**Table of degree of spin polarisation near the Fermi level, net spin moment per atom and mean nearest-neighbour distance for crystals of the CsCl type**

Listed below are 6 crystals of the CsCl type with their degree of spin polarisation near the Fermi level, net spin moment per atom and mean nearest-neighbour distance, calculated in Quantum ESPRESSO at the PBE level.

<table>
<tr><th>crystal</th><th>degree of spin polarisation (%)</th><th>net moment per atom (μB)</th><th>mean nearest-neighbour distance (Å)</th></tr>
<tr><td>CoPd</td><td>89</td><td>1.148</td><td>2.60</td></tr>
<tr><td>CoMo</td><td>20</td><td>1.087</td><td>2.60</td></tr>
<tr><td>CoGe</td><td>33</td><td>0.426</td><td>2.54</td></tr>
<tr><td>VFe</td><td>58</td><td>0.386</td><td>2.50</td></tr>
<tr><td>CoSi</td><td>56</td><td>0.276</td><td>2.41</td></tr>
<tr><td>BeCo</td><td>57</td><td>0.200</td><td>2.24</td></tr>
</table>

In most cases, a larger net spin moment per atom goes with a larger mean nearest-neighbour distance.